**A table of crystals that contain magnesium with their bulk modulus, density and volume per atom**

The values in the table were not taken from experiment but calculated with PET-MAD-S 1.6 in UPET: they gave the bulk modulus, density and volume per atom of 10 crystals that contain magnesium.

| crystal | structure | bulk modulus (GPa) | density (g/cm³) | volume per atom (Å³) |
|---|---|---|---|---|
| MgReN2 | P6_3/mmc | 216 | 10.454 | 9.47 |
| Mg4Bi2O9 | P-3c1 | 141 | 6.357 | 11.48 |
| MgGeCS | Pmm2 | 91 | 3.487 | 16.79 |
| MgHfZn4 | F-43m | 86 | 7.977 | 16.11 |
| Mg3Zn6Cd3Se8S4 | Cm | 57 | 4.514 | 23.95 |
| Y4Mg2GeSb3 | Amm2 | 54 | 5.381 | 25.99 |
| Mg3Se2S | Imm2 | 50 | 2.899 | 25.10 |
| MgPbTeSe | R3m | 46 | 6.552 | 27.76 |
| Mg2Zn3Te4S | Cm | 45 | 4.621 | 28.29 |
| KMg2Ga | F-43m | 24 | 2.514 | 25.99 |

The table showed a tendency for the volume per atom to be smaller in crystals whose bulk modulus was higher. One exception was MgPbTeSe. Its bulk modulus of 46 GPa was higher than the 24 GPa of KMg2Ga, but its volume per atom of 27.76 Å³ was larger than the 25.99 Å³ of KMg2Ga.